## Calculated work function and density of states near the Fermi level across films with (001) faces that contain silicon

We compute the work function and density of states near the Fermi level of 10 films with (001) faces that contain silicon with LDA, using Quantum ESPRESSO 7.5, and collect the results in the table. A relaxation with PBE precedes these calculations and fixes the structures.

```
crystal        crystal structure                     film  work function (eV)  DOS within 0.2 eV of the Fermi level (states/eV per atom)
PtSi(001)                   Pnma                   12.0 Å                4.93                                                      0.306
AlNi4Si3(001)                  –  11 Å, Al at the surface                4.19                                                      0.360
ZrSi(001)                   Cmcm                   13.2 Å                3.84                                                      0.370
Ni4Si3Ge(001)                  –  11 Å, Ge at the surface                4.73                                                      0.397
NiSi(001)                   Pnma                   14.1 Å                4.72                                                      0.425
TaWMoSi6(001)                  –  10 Å, Ta at the surface                5.07                                                      0.455
NbWMoSi6(001)                  –  10 Å, Nb at the surface                4.94                                                      0.488
W2MoSi6(001)                   –   10 Å, W at the surface                5.13                                                      0.514
TiNiSi(001)                 Pnma                   10.5 Å                4.17                                                      0.833
WSi2(001)                 I4/mmm                    3.9 Å                4.68                                                      1.128
```

At 1.128 states/eV per atom, the density of states near the Fermi level of WSi2(001) exceeds that of every other crystal here, and at 0.306 states/eV per atom, the density of states near the Fermi level of PtSi(001) falls below all the rest. The density of states near the Fermi level does not follow the work function in any clear way here. The work function barely separates Ni4Si3Ge(001) (4.73 eV) from WSi2(001) (4.68 eV), yet their density of states near the Fermi level differs clearly, at 0.397 states/eV per atom and 1.128 states/eV per atom.